Mean nearest-neighbour distance and density of crystals of three elements

Calculated with SevenNet-l3i5 in SevenNet 0.13.0, the mean nearest-neighbour distance and density of 10 crystals of three elements are summarized in the following table. Mean atomic masses were taken from the formulas and are not results of the calculations.

<table>
<tr><th>crystal</th><th>structure</th><th>mean nearest-neighbour distance (Å)</th><th>density (g/cm³)</th><th>mean atomic mass (u)</th></tr>
<tr><td>AlBiO4</td><td>P6_3mc</td><td>1.79</td><td>3.077</td><td>50</td></tr>
<tr><td>HfSi2O6</td><td>C222</td><td>1.66</td><td>3.543</td><td>37</td></tr>
<tr><td>Ga3SbAs2</td><td>I-4m2</td><td>2.53</td><td>5.191</td><td>80</td></tr>
<tr><td>Ga3AsN2</td><td>R3</td><td>2.06</td><td>5.667</td><td>52</td></tr>
<tr><td>NaFe2Sb2</td><td>I4/mmm</td><td>2.75</td><td>5.851</td><td>76</td></tr>
<tr><td>Ga5InN6</td><td>Cm</td><td>1.98</td><td>6.110</td><td>46</td></tr>
<tr><td>BeCd5Se6</td><td>P-3m1</td><td>2.77</td><td>6.521</td><td>87</td></tr>
<tr><td>PbZrO3</td><td>cubic perovskite</td><td>2.28</td><td>7.710</td><td>69</td></tr>
<tr><td>Ni6As2P</td><td>P-6</td><td>2.30</td><td>8.091</td><td>59</td></tr>
<tr><td>IrWO4</td><td>Cmmm</td><td>2.03</td><td>10.466</td><td>73</td></tr>
</table>

The mean nearest-neighbour distance ranges from 1.66 Å for HfSi2O6 to 2.77 Å for BeCd5Se6. With few exceptions, the mean atomic mass is higher where the mean nearest-neighbour distance is larger.

For Ni6As2P and IrWO4, the trend does not hold: the mean nearest-neighbour distance is 2.30 Å for Ni6As2P and 2.03 Å for IrWO4, whereas the mean atomic mass is 59 u and 73 u, respectively, so the mean atomic mass of Ni6As2P is lower. Similar mean nearest-neighbour distances do not guarantee similar mean atomic masses: Ga3AsN2 and IrWO4 have mean nearest-neighbour distances of 2.06 Å and 2.03 Å but mean atomic masses of 52 u and 73 u.